**Computed Poisson's ratio and formation energy for a set of crystals of three elements**

Listed: Poisson's ratio and formation energy of 7 crystals of three elements. All values were calculated with MACE-MPA-0 in MACE 0.3.16.

```
crystal   structure  Poisson's ratio  formation energy (eV/atom)
ZrHfC2       P4/mmm           0.2161                      -0.947
ZrHf5C6        C2/m           0.2139                      -1.002
Ni2IrSi6     I4/mmm           0.3800                      -0.412
ScInN2         R-3m           0.2522                      -0.818
Rb6PbO5        I4mm           0.2818                      -1.169
Al2InAs3         Cm           0.3123                      -0.392
CoPdGe2        Pmm2           0.3826                      -0.172
```

Of all entries, the formation energy is highest for CoPdGe2, at -0.172 eV/atom, and lowest for Rb6PbO5, at -1.169 eV/atom. As a rule, the Poisson's ratio rises with the formation energy in this table. An exception is ZrHfC2: its formation energy is higher than that of Rb6PbO5 (-0.947 eV/atom against -1.169 eV/atom), yet its Poisson's ratio is lower (0.2161 against 0.2818).